For 6 crystals of space group P-3m1 that contain hydrogen, the lattice parameter c, bulk modulus, formation energy and mean nearest-neighbour distance given below were calculated with PBE using VASP 6.6.1.

```json
[
  {"crystal": "Ba2NaLiPd2H6", "c (Å)": 6.10, "bulk modulus (GPa)": 36, "formation energy (eV/atom)": -0.43, "mean nearest-neighbour distance (Å)": 2.05},
  {"crystal": "Ca2HN", "c (Å)": 6.17, "bulk modulus (GPa)": 48, "formation energy (eV/atom)": -0.72, "mean nearest-neighbour distance (Å)": 2.48},
  {"crystal": "CeCuSiH", "c (Å)": 8.29, "bulk modulus (GPa)": 93, "formation energy (eV/atom)": -0.55, "mean nearest-neighbour distance (Å)": 2.13},
  {"crystal": "CeCuGeH", "c (Å)": 8.34, "bulk modulus (GPa)": 89, "formation energy (eV/atom)": -0.57, "mean nearest-neighbour distance (Å)": 2.13},
  {"crystal": "CeCuSnH", "c (Å)": 8.60, "bulk modulus (GPa)": 76, "formation energy (eV/atom)": -0.46, "mean nearest-neighbour distance (Å)": 2.19},
  {"crystal": "BaCaRe2H18", "c (Å)": 9.30, "bulk modulus (GPa)": 35, "formation energy (eV/atom)": -0.24, "mean nearest-neighbour distance (Å)": 1.78}
]
```

A higher formation energy tends to go with a smaller mean nearest-neighbour distance in this table. CeCuSnH and CeCuGeH go against this tendency: CeCuSnH has the higher formation energy (−0.46 eV/atom against −0.57 eV/atom), yet its mean nearest-neighbour distance, 2.19 Å, is larger than that of CeCuGeH, 2.13 Å. The highest formation energy belongs to BaCaRe2H18, at −0.24 eV/atom. The lowest belongs to Ca2HN, at −0.72 eV/atom. One element descends its group in the series CeCuSiH −0.55 eV/atom, CeCuGeH −0.57 eV/atom, CeCuSnH −0.46 eV/atom, yet the formation energy goes up and down rather than steadily one way.